**A table of crystals that contain titanium and their volumes per atom**

We calculated the volumes per atom for 10 crystals that contain titanium with r2SCAN in VASP 6.6.1, and the results are listed below. The mean atomic mass in the table is not a result of the calculations. It follows directly from the chemical formula.

| crystal | structure | mean atomic mass (u) | volume per atom (Å³) |
|---|---|---|---|
| SrMgTi2O6 | I4mm | 30 | 12.67 |
| Ti3SnO8 | C2/m | 33 | 10.88 |
| Zr6TiGeO16 | C2 | 38 | 11.06 |
| ZrTiSi4 | Pmmn | 42 | 15.49 |
| Ba2TiNbO6 | Fm-3m | 51 | 13.52 |
| ZrHf2TiO8 | I-42m | 52 | 10.89 |
| HfTiS4 | P2_1/m | 59 | 18.88 |
| TiAs | NiAs type | 61 | 17.65 |
| Hf3TiS4 | Fmm2 | 89 | 16.56 |
| TiAlAu2 | Heusler | 117 | 16.47 |

Crystals with a larger volume per atom mostly have a higher mean atomic mass as well. Here is one case that does not fit: the volume per atom is 18.88 Å³ for HfTiS4 and 16.47 Å³ for TiAlAu2, while the mean atomic mass is 59 u for HfTiS4 and 117 u for TiAlAu2, so HfTiS4 has the lower mean atomic mass of the two. If you take only the 5 crystals that contain oxygen, their volume per atom averages 11.80 Å³, compared with 17.01 Å³ for the rest.